### Films that contain silicon: surface energy, mean nearest-neighbour distance and density of states near the Fermi level

Listed below are 15 films that contain silicon. Their surface energy, mean nearest-neighbour distance and density of states near the Fermi level were calculated in VASP 6.6.1 with r2SCAN.

| crystal | crystal structure | film | surface energy (J/m²) | mean nearest-neighbour distance (Å) | DOS within 0.2 eV of the Fermi level (states/eV per atom) |
|---|---|---|---|---|---|
| CaSi2(11-20) | R-3m | 5.8 Å | 0.871 | 2.56 | 0.460 |
| BaAlSi(11-20) | P-6m2 | 10.7 Å | 0.873 | 2.81 | 0.545 |
| CaSiGe(11-20) | R3m | 7.8 Å | 1.038 | 2.58 | 0.367 |
| Si3GeC2(100) | I-4m2 | 9.7 Å | 1.183 | 1.95 | 0.137 |
| Pd6Si2Ge(10-10) | P-62m | 11.3 Å | 1.502 | 2.41 | 0.253 |
| Ni2Si(111) | antifluorite | 9.1 Å | 1.549 | 2.25 | 0.464 |
| Si3C(110) | Imm2 | 9.7 Å | 1.582 | 1.88 | 0.149 |
| TiTaSi2Ge2(110) | F222 | 6.3 Å | 1.716 | 2.46 | 0.469 |
| ZrWSi2(010) | Pmc2_1 | 14.9 Å | 1.889 | 2.49 | 0.533 |
| SiC(100) | Pmma | 6.0 Å | 1.927 | 1.74 | 0.184 |
| NiPtSi2(010) | Pmc2_1 | 17.3 Å | 2.189 | 2.32 | 0.411 |
| NbWSi4(100) | Cmmm | 6.9 Å | 2.271 | 2.56 | 0.770 |
| NbSi3C4(11-20) | R3m | 7.8 Å | 2.307 | 1.86 | 0.171 |
| VWSi4(110) | C2/m | 8.8 Å | 2.351 | 2.51 | 0.529 |
| WSi2(110) | I4/mmm | 6.8 Å | 2.408 | 2.53 | 0.691 |

Density of states near the Fermi level ranges from 0.137 states/eV per atom for Si3GeC2(100) to 0.770 states/eV per atom for NbWSi4(100). Mostly, a crystal with a larger mean nearest-neighbour distance also has a higher density of states near the Fermi level. CaSiGe(11-20) and ZrWSi2(010) go against this. CaSiGe(11-20) has the larger mean nearest-neighbour distance (2.58 Å against 2.49 Å) but a lower density of states near the Fermi level (0.367 states/eV per atom against 0.533 states/eV per atom).